## Calculated distance to the site's neighbours, change in volume per atom and maximum gap near the Fermi level: point defects in crystals that contain nitrogen

Let me start with what is in the table: 10 point defects in crystals that contain nitrogen and their distance to the site's neighbours, change in volume per atom and maximum gap near the Fermi level, each value from a GPAW calculation with PBEsol.

| crystal | crystal structure | defect | mean distance to neighbours (Å) | change in volume (%) | max. gap near the Fermi level (eV) |
|---|---|---|---|---|---|
| Si3N4 | I-43d | 8.33% In | 2.0629 | 4.490 | 3.6 |
| AlN | wurtzite | 12.5% Zn | 1.9913 | 1.637 | 3.5 |
| SiGeN2O | Cm | 12.5% S | 2.2207 | 7.368 | 2.8 |
| Si3Ge3N8 | Pm | O-doped, cell of 28 atoms | 1.8820 | 1.386 | 2.3 |
| NaSi2N3 | Cmc2_1 | 25% Cd | 2.6004 | 1.441 | 2.3 |
| Ge3N4 | P6_3/m | 8.33% Al | 1.8550 | 0.304 | 2.1 |
| SiGe5N8 | F-43m | 3.12% C | 1.9709 | 0.527 | 1.4 |
| MoN2 | P6_3/mmc | V-doped, cell of 24 atoms | 2.0378 | -1.239 | 0.8 |
| Al3NO3 | R-3m | Ge-doped, cell of 28 atoms | 2.2655 | 7.539 | 0.6 |
| Ge3Sn3N8 | R3 | O-doped, cell of 28 atoms | 2.0359 | 2.137 | 0.4 |

Here the change in volume per atom doesn't say much about the maximum gap near the Fermi level, and the two don't line up in any clear way. Of all the crystals here, Si3N4 with 8.33% In gives the largest maximum gap near the Fermi level, 3.6 eV, and O-doped Ge3Sn3N8 the smallest maximum gap near the Fermi level, 0.4 eV.